## Computed band gaps for crystals of space group Cm

For this table we took 8 crystals of space group Cm and ran evGW0@r2SCAN calculations in VASP 6.6.1 to get their band gaps. The structures we used had already been relaxed with HSE06, a different method from the one used here. The mean atomic mass was simply worked out from each formula and was not part of the calculated results.

```
crystal	mean atomic mass (u)	band gap (eV)
Ge2Bi2Te5	133.47	0.41
Ge2Bi2Se5	106.45	0.52
Mg2ZnCdTe4	92.10	2.80
Ge2Bi2S5	80.39	0.90
Mg4Te3S	64.01	3.40
Al4Sb2AsP	57.17	1.55
SiGe2Sn3N8	45.82	2.01
Sc3Al4GaN8	26.54	4.64
```

Crystals whose band gap was larger usually had a mean atomic mass that was lower, with some exceptions. Mg2ZnCdTe4 and Al4Sb2AsP were among the cases that broke the trend. With 2.80 eV, Mg2ZnCdTe4 had a band gap that was larger than the 1.55 eV of Al4Sb2AsP, and still its mean atomic mass of 92.10 u was higher than the 57.17 u of Al4Sb2AsP.

Down the group, Ge2Bi2S5 0.90 eV, Ge2Bi2Se5 0.52 eV, Ge2Bi2Te5 0.41 eV, each step gave a smaller value of band gap than the one before. Of all the crystals, Sc3Al4GaN8 had the largest band gap, 4.64 eV, and Ge2Bi2Te5 had the smallest band gap, 0.41 eV. The 3 crystals that contain bismuth had a mean band gap of 0.61 eV, compared with 2.88 eV for the others.

These calculations could not show whether every one of these crystals can actually be made. Some exist only on paper.